The maximum atomic spin moment, mean nearest-neighbour distance and band gap of films that contain sulfur compared

Consider the 6 films that contain sulfur in the table below, whose maximum atomic spin moment, mean nearest-neighbour distance and band gap have been obtained from PBEsol calculations run in VASP.

```
crystal,crystal structure,film,max. spin moment of an atom (μB),mean nearest-neighbour distance (Å),band gap (eV)
RbGdS2(11-20),R-3m,8.1 Å,6.79,2.794,1.685
Ni3S2O(001),–,"14 Å, O at the surface",1.13,2.089,0.000
Ba2EuS3(001),–,"9 Å, Ba at the surface",6.47,2.838,0.000
EuS(001),rock salt,11.4 Å,6.58,2.821,0.000
Mo3Si3S2O10(100),–,"10 Å, S at the surface",0.18,1.863,0.000
CeBiS2O(100),P4/nmm,8.0 Å,0.62,2.456,0.000
```

The mean nearest-neighbour distance ranges from 1.863 Å for Mo3Si3S2O10(100) up to 2.838 Å for Ba2EuS3(001). If we order the crystals by mean nearest-neighbour distance, the maximum atomic spin moment mostly increases along the list, so a larger mean nearest-neighbour distance tends to come with a larger maximum atomic spin moment. One exception is Ba2EuS3(001) compared with RbGdS2(11-20). Its mean nearest-neighbour distance of 2.838 Å exceeds the 2.794 Å of RbGdS2(11-20), while its maximum atomic spin moment of 6.47 μB is smaller than the 6.79 μB of RbGdS2(11-20).